Single layers and their calculated mean nearest-neighbour distance and in-plane Young's modulus

We computed the mean nearest-neighbour distance and in-plane Young's modulus of 12 single layers with Stillinger-Weber in LAMMPS. The values are listed below.

```
crystal,mean nearest-neighbour distance (Å),in-plane Young's modulus (N/m)
WMoTe4,2.7304,82.1
W2MoTe6,2.7300,82.7
WTe2,2.7294,83.7
W3Te5Se,2.6471,89.3
W3Te2Se4,2.5608,109.7
Mo2TeSe3,2.5586,95.6
W2TeSe3,2.5415,113.3
W3TeSe5,2.5350,117.4
MoSe2,2.5294,103.2
W2MoSe6,2.5152,117.8
Mo3SeS5,2.3981,97.2
MoS2,2.3811,97.7
```

In most cases, a higher in-plane Young's modulus goes together with a smaller mean nearest-neighbour distance. The trend does not hold for W2TeSe3 and Mo3SeS5. Although W2TeSe3 has the higher in-plane Young's modulus of the two (113.3 N/m against 97.2 N/m), its mean nearest-neighbour distance is larger than that of Mo3SeS5 (2.5415 Å against 2.3981 Å). The tendency is broken again by W3TeSe5 and MoS2. For W3TeSe5 we find a higher in-plane Young's modulus than for MoS2, namely 117.4 N/m against 97.7 N/m, and yet a mean nearest-neighbour distance of 2.5350 Å, which is larger than the 2.3811 Å found for MoS2. Among the crystals in the table, WMoTe4 has the largest mean nearest-neighbour distance (2.7304 Å) and MoS2 has the smallest mean nearest-neighbour distance (2.3811 Å).